Calculated change in volume per atom and distance to the site's neighbours for aluminium-doped crystals

The table below lists change in volume per atom and distance to the site's neighbours for 8 aluminium-doped crystals. All values are calculated, using PBE in the unnamed plane-wave code.

```
crystal	crystal structure	defect	change in volume (%)	mean distance to neighbours (Å)
MnZn4Se5	R3m	Al-doped, cell of 30 atoms	-0.64	2.4424
Si3Ge10Sn3	Imm2	Al-doped, cell of 32 atoms	-1.54	2.5001
ZrPdSn	half-Heusler	Al-doped, cell of 24 atoms	-0.74	2.7042
MgZn3O4	Cm	Al-doped, cell of 32 atoms	-0.06	1.8203
MgZnO2	P3m1	Al-doped, cell of 48 atoms	0.00	1.8130
ZnF2	rutile	Al-doped, cell of 48 atoms	0.30	1.8548
MgZn5O6	Cm	Al-doped, cell of 36 atoms	-0.08	1.8136
ZrTiPb2O6	P4mm	Al-doped, cell of 30 atoms	-0.06	1.8234
```

For distance to the site's neighbours, Al-doped ZrPdSn is at the top with 2.7042 Å. Al-doped MgZnO2 is at the bottom with 1.8130 Å. Change in volume per atom and distance to the site's neighbours tend to go opposite ways. Where the change in volume per atom is larger, the distance to the site's neighbours is usually smaller. Al-doped MgZn5O6 and Al-doped ZnF2 are a counterexample. With 0.30 % against -0.08 %, Al-doped ZnF2 has the larger change in volume per atom. But its distance to the site's neighbours is larger: 1.8548 Å, against 1.8136 Å for Al-doped MgZn5O6. Of these crystals, 4 contain oxygen. Their mean distance to the site's neighbours is 1.8176 Å, against 2.3754 Å for the rest.